### Calculated surface energy, electron affinity, band gap and ionisation energy for films that contain gallium

I calculated the surface energy, electron affinity, band gap and ionisation energy of 12 films that contain gallium with r2SCAN in the unnamed code, and the results are in the table below.

| crystal | crystal structure | film | surface energy (J/m²) | electron affinity (eV) | band gap (eV) | ionisation energy (eV) |
|---|---|---|---|---|---|---|
| Ga3As2P(100) | Imm2 | 5.9 Å | 0.8 | 4.8 | 0.57 | 5.38 |
| AlGa2InSb4(11-20) | R3m | 11.0 Å | 0.5 | 4.0 | 0.81 | 4.81 |
| AlGa2In2P5(010) | Cm | 6.0 Å | 0.9 | 4.8 | 0.83 | 5.60 |
| Al4GaSb5(100) | Imm2 | 8.7 Å | 0.6 | 4.0 | 1.00 | 5.04 |
| GaP(110) | zinc blende | 9.6 Å | 0.9 | 4.3 | 1.25 | 5.56 |
| GaAlAs2(100) | Pmn2_1 | 12.2 Å | 0.8 | 4.1 | 1.30 | 5.40 |
| GaAs(11-20) | wurtzite | 12.0 Å | 0.6 | 3.8 | 1.46 | 5.26 |
| AlGaInP3(010) | Imm2 | 7.9 Å | 0.9 | 4.1 | 1.52 | 5.60 |
| ZnGaAgSe3(010) | Cm | 10.0 Å | 0.3 | 4.0 | 1.75 | 5.78 |
| GaIn4P5(11-20) | R3m | 4.1 Å | 0.6 | 3.5 | 2.13 | 5.68 |
| GaAlN2(11-20) | P3m1 | 7.9 Å | 2.2 | 3.3 | 2.60 | 5.86 |
| Al3GaO6(11-20) | R-3 | 7.3 Å | 1.7 | 4.2 | 3.86 | 8.05 |

Looking down the columns, the crystals with the larger band gap usually also have the higher ionisation energy. This does not hold for GaAs(11-20) and AlGa2In2P5(010). Although GaAs(11-20) has a larger band gap, 1.46 eV against 0.83 eV, its ionisation energy of 5.26 eV is lower than the 5.60 eV of AlGa2In2P5(010). The ionisation energy ranges from 4.81 eV for AlGa2InSb4(11-20) to 8.05 eV for Al3GaO6(11-20).